**Values of density, formation energy and volume per atom in crystals of space group R3m**

For 7 crystals of space group R3m, we calculated the density, formation energy and volume per atom with r2SCAN, using VASP. The results are collected in the table below. The mean atomic mass listed alongside is simply derived from each formula.

\begin{tabular}{lrrrr}
\hline
crystal & density (g/cm³) & mean atomic mass (u) & formation energy (eV/atom) & volume per atom (Å³) \\
\hline
In7As5P2 & 5.31 & 88.59 & -0.381 & 27.690 \\
Si5Ge6Sn3 & 4.57 & 66.60 & 0.096 & 24.192 \\
Al4Sb2PN & 3.74 & 49.55 & -0.241 & 21.998 \\
Ga4As2PN & 5.12 & 59.21 & -0.286 & 19.203 \\
Ni2PtRu2Si10 & 6.14 & 53.03 & -0.353 & 14.335 \\
Ni3Cu3Sn2 & 9.46 & 75.52 & -0.018 & 13.261 \\
HfWCN & 14.55 & 97.09 & -0.817 & 11.081 \\
\hline
\end{tabular}

Of all the entries, In7As5P2 reaches the largest volume per atom (27.690 Å³), while HfWCN has the smallest volume per atom (11.081 Å³). The density and the volume per atom largely run against each other here: a higher density usually comes with a smaller volume per atom. One exception is given by In7As5P2 and Al4Sb2PN: the density is higher for In7As5P2 (5.31 g/cm³) than for Al4Sb2PN (3.74 g/cm³), while the volume per atom is larger for In7As5P2 (27.690 Å³) than for Al4Sb2PN (21.998 Å³). The higher density of In7As5P2 comes from its heavier atoms. Its mean atomic mass is 88.59 u, compared with 49.55 u for Al4Sb2PN, and this more than makes up for its larger volume per atom. Averaged over the 3 crystals that contain phosphorus, the volume per atom is 22.964 Å³. For the remaining crystals it is 15.717 Å³.